This table holds calculated mean nearest-neighbour distance and minimum optical phonon frequency of 13 crystals of three elements. Method: PBE, program: Quantum ESPRESSO 7.5.

<table>
<tr><th>crystal</th><th>structure</th><th>mean nearest-neighbour distance (Å)</th><th>min. optical phonon at Γ (cm⁻¹)</th></tr>
<tr><td>Nb2CO</td><td>P-6m2</td><td>2.25</td><td>187.1</td></tr>
<tr><td>HfPtSi</td><td>half-Heusler</td><td>2.65</td><td>176.4</td></tr>
<tr><td>Al3As2P</td><td>Imm2</td><td>2.42</td><td>96.3</td></tr>
<tr><td>ZnSnN2</td><td>P3m1</td><td>2.06</td><td>91.8</td></tr>
<tr><td>LaAgO2</td><td>R-3m</td><td>2.16</td><td>82.1</td></tr>
<tr><td>Al4SbAs3</td><td>P-43m</td><td>2.52</td><td>80.9</td></tr>
<tr><td>LaBO3</td><td>P2_1/m</td><td>1.59</td><td>49.7</td></tr>
<tr><td>Cs2HfCl6</td><td>Fm-3m</td><td>2.77</td><td>31.9</td></tr>
<tr><td>Cd2TeS</td><td>P3m1</td><td>2.64</td><td>30.5</td></tr>
<tr><td>NaHgSb</td><td>P6_3/mmc</td><td>3.06</td><td>-53.2</td></tr>
<tr><td>KTaO3</td><td>Cmcm</td><td>2.04</td><td>-71.3</td></tr>
<tr><td>KSbO2</td><td>R-3m</td><td>2.49</td><td>-165.8</td></tr>
<tr><td>BaCaO2</td><td>P4/mmm</td><td>2.64</td><td>-207.9</td></tr>
</table>

Of all crystals here, Nb2CO has the highest minimum optical phonon frequency and BaCaO2 the lowest. In this table the mean nearest-neighbour distance and the minimum optical phonon frequency show no clear relation. For Al4SbAs3 and KSbO2 the mean nearest-neighbour distance is close, 2.52 Å and 2.49 Å, while the minimum optical phonon frequency is clearly apart, 80.9 cm⁻¹ and -165.8 cm⁻¹. A negative frequency in the table marks an imaginary mode. Such a mode means the structure is unstable as given.